We calculated the minimum optical phonon frequency, Debye temperature and bulk modulus of 10 crystals that contain sodium with SevenNet-l3i5 in SevenNet. The results are collected in the table.

```
crystal,structure,min. optical phonon at Γ (cm⁻¹),elastic Debye temperature (K),bulk modulus (GPa)
NaLaSi2O6,P4/mmm,-161.61,644,171.9
NaLiY2Te4,Cm,37.91,179,23.4
NaEuCd2,P4/mmm,41.87,130,15.3
Na3Ga2Tl3N6,P-6,44.44,250,56.7
NaCuAs,P6_3/mmc,49.15,244,42.3
NaLiBi2O6,R3,83.20,248,52.8
KNa2AsO4,I-42m,93.11,335,40.3
Na3Sc3Ga2N6,P-6,93.97,474,80.0
Na2HCl,R-3m,123.96,324,22.6
Na2AlGaO4,C2/m,167.91,652,129.8
```

Of the crystals listed, Na2AlGaO4 has the highest Debye temperature (652 K) and NaEuCd2 the lowest (130 K). The bulk modulus and the Debye temperature tend to rise together: a higher bulk modulus usually comes with a higher Debye temperature. NaCuAs and Na2HCl run against this tendency. The bulk modulus is 42.3 GPa for NaCuAs and 22.6 GPa for Na2HCl, but the Debye temperature of NaCuAs, 244 K, is lower than that of Na2HCl, 324 K. Averaged over the 4 crystals that contain oxygen, the Debye temperature is 470 K, compared with 267 K for the rest.

A negative frequency in this table stands for an imaginary phonon mode, which shows that the structure as listed is not stable. Whether every crystal listed here can be synthesized is not established by these calculations. Some are known only as hypothetical structures.